# Density of states near the Fermi level and mean nearest-neighbour distance of crystals that contain tin

This table holds the density of states near the Fermi level and mean nearest-neighbour distance of 11 crystals that contain tin. The numbers come from r2SCAN calculations run in VASP 6.6.1. The mean atomic mass is taken from the formula. It is not a result of the calculations.

| crystal | DOS within 0.2 eV of the Fermi level (states/eV per atom) | mean atomic mass (u) | mean nearest-neighbour distance (Å) |
|---|---|---|---|
| MgSnP (P4/nmm) | 0.161 | 58.0 | 2.5385 |
| Si4Sn3C (Pm) | 0.183 | 60.1 | 2.2400 |
| V3Ge4Sn (P-43m) | 0.794 | 70.3 | 2.4782 |
| SiGeSn (Imm2) | 0.041 | 73.1 | 2.4789 |
| Cu3Sn (Pmmn) | 0.256 | 77.3 | 2.6124 |
| ZnSnSe2 (P4/mmm) | 0.201 | 85.5 | 2.8371 |
| CuAg2Sn (P2_1/m) | 0.243 | 99.5 | 2.7536 |
| NiAuSn8 (C222) | 0.362 | 120.5 | 2.7248 |
| HgSnPbSe3 (P3m1) | 0.085 | 127.2 | 2.9600 |
| AgAuSn3 (C2) | 0.353 | 132.2 | 2.8261 |
| Ag2AuSn (F-43m) | 0.227 | 132.9 | 2.9166 |

HgSnPbSe3 has the largest mean nearest-neighbour distance in the table, with 2.9600 Å. Si4Sn3C has the smallest mean nearest-neighbour distance, with 2.2400 Å. Crystals with a larger mean nearest-neighbour distance tend to have a higher mean atomic mass as well. The trend is not strict. For MgSnP the mean nearest-neighbour distance is 2.5385 Å, for V3Ge4Sn it is 2.4782 Å. So MgSnP has the larger mean nearest-neighbour distance. But the mean atomic mass of MgSnP (58.0 u) is lower than that of V3Ge4Sn (70.3 u). There is a further exception. ZnSnSe2 has a larger mean nearest-neighbour distance than NiAuSn8, 2.8371 Å against 2.7248 Å. Its mean atomic mass, however, is lower. The values are 85.5 u for ZnSnSe2 and 120.5 u for NiAuSn8. The mean nearest-neighbour distance of ZnSnSe2 is 2.8371 Å. That of AgAuSn3 is 2.8261 Å, almost the same. Still, their mean atomic mass values differ clearly: 85.5 u and 132.2 u.